Computed minimum direct gaps of crystals that contain arsenic

Calculations with PBEsol in VASP 6.6.1 yield the minimum direct gaps for 11 crystals that contain arsenic. These values make up the table. The calculations start from structures relaxed with another method, PBE. The mean atomic mass in the table comes from the chemical formula, not from the calculations.

\begin{tabular}{lrr}
\hline
crystal & minimum direct gap (eV) & mean atomic mass (u) \\
\hline
NaMgAs (P4/nmm) & 0.90 & 41 \\
CoAsP (P2\_1) & 0.35 & 55 \\
Mg4As2O9 (P-3c1) & 3.08 & 26 \\
GaAlAs2 (R3m) & 0.58 & 62 \\
LiBeAs (P4/nmm) & 1.26 & 30 \\
Li3As (P6/mmm) & 1.10 & 24 \\
K2PbAs2 (Ibam) & 0.47 & 87 \\
Na2LiGaAs2 (Cmce) & 0.60 & 45 \\
Al4SbAsP2 (Cm) & 0.84 & 46 \\
Zr2As3PS12 (Pm) & 1.10 & 46 \\
Ga3As2P (Cm) & 0.51 & 65 \\
\hline
\end{tabular}

Among these crystals, Mg4As2O9 reaches the largest minimum direct gap. The crystal with the smallest minimum direct gap is CoAsP. Crystals with a larger minimum direct gap tend to have a lower mean atomic mass. Compare Ga3As2P with CoAsP. The minimum direct gap is 0.51 eV for Ga3As2P and 0.35 eV for CoAsP. The mean atomic mass, however, is 65 u for Ga3As2P and 55 u for CoAsP, so it is higher for Ga3As2P.